For 9 crystals that contain nickel, the maximum zone-centre phonon frequency without LO shift, formation energy, volume per atom and net spin moment per atom were calculated with PBEsol using the unnamed plane-wave code, and the results are collected in the table below.

```
crystal     structure  max. phonon at Γ, no LO shift (cm⁻¹)  formation energy (eV/atom)  volume per atom (Å³)  net moment per atom (μB)
Ni2Pt          I4/mmm                                   264                       -0.03                 12.09                      0.53
MnGaNi2       Heusler                                   260                       -0.28                 11.64                      0.99
La2NiSiO6      P4/mmm                                   798                       -2.73                 10.76                      0.05
FeNi3      Cu3Au type                                   288                       -0.08                 10.61                      1.18
TiNi4SnO8       F-43m                                   673                       -1.35                 10.51                      0.57
CoNi3      Cu3Au type                                   290                        0.01                 10.38                      0.91
InNi2AsO6          R3                                   633                       -1.13                 10.22                      0.00
InNi2PO6           R3                                   721                       -1.34                  9.61                      0.00
MgNiO2           R-3m                                   531                       -1.67                  9.10                      0.50
```

At 0.01 eV/atom, the formation energy of CoNi3 is the highest in the set. At the other end, La2NiSiO6 has a formation energy of -2.73 eV/atom. Crystals with a higher maximum zone-centre phonon frequency without LO shift generally have a lower formation energy, although the trend is not without exceptions. The tendency does not hold for CoNi3 and MnGaNi2. The maximum zone-centre phonon frequency without LO shift is 290 cm⁻¹ for CoNi3 and 260 cm⁻¹ for MnGaNi2, while the formation energy is 0.01 eV/atom and -0.28 eV/atom respectively, so the formation energy of CoNi3 is higher. Averaged over the 5 crystals that contain oxygen, the formation energy is -1.64 eV/atom. The remaining crystals average -0.10 eV/atom.